The table below lists the maximum zone-centre phonon frequency without LO shift, basal-plane Drude plasma energy and basal-plane product of resistivity and mean free path of 12 crystals that contain tantalum. All values were calculated with PBEsol in the unnamed plane-wave code.

```
crystal,structure,"max. phonon at Γ, no LO shift (cm⁻¹)",basal-plane Drude plasma energy (eV),basal-plane product of resistivity and mean free path (×10⁻¹⁶ Ω m²)
TaVC,P3m1,669.8,2.518,27.4
TaSi2C3,P3m1,784.7,2.647,23.0
TaPd2,I4/mmm,217.8,4.260,13.9
TaVGe,P4/nmm,335.6,4.022,13.0
Ta2C,R-3m,687.7,4.279,11.9
TaWGe,P4/nmm,259.4,4.864,9.7
TaSiN2,P3m1,940.5,3.705,8.8
TaAlNiIr,P4mm,340.6,5.620,8.0
TiTa2Ru3,P-3m1,218.4,4.969,7.6
TaNbMo,P3m1,212.0,7.564,5.8
TaNb,P4/nmm,217.8,8.300,4.5
TaNb3,P4/mmm,216.4,8.652,4.2
```

- As a general tendency, the basal-plane Drude plasma energy and the maximum zone-centre phonon frequency without LO shift move in opposite directions: crystals whose basal-plane Drude plasma energy is higher usually have a lower maximum zone-centre phonon frequency without LO shift.
- One exception is TaAlNiIr compared with TaPd2: its basal-plane Drude plasma energy is higher, 5.620 eV against 4.260 eV, but its maximum zone-centre phonon frequency without LO shift of 340.6 cm⁻¹ is higher than the 217.8 cm⁻¹ of TaPd2.
- Among the crystals, 3 contain carbon. Their mean maximum zone-centre phonon frequency without LO shift is 714.1 cm⁻¹, compared with 328.7 cm⁻¹ for the remaining ones.
- The two ends of the maximum zone-centre phonon frequency without LO shift column are TaSiN2, whose value of 940.5 cm⁻¹ is the highest, and TaNbMo, whose value of 212.0 cm⁻¹ is the lowest.
- For TaPd2 the basal-plane Drude plasma energy is 4.260 eV, and for Ta2C it is 4.279 eV, which is almost the same. The maximum zone-centre phonon frequency without LO shift, on the other hand, is 217.8 cm⁻¹ for TaPd2 and 687.7 cm⁻¹ for Ta2C.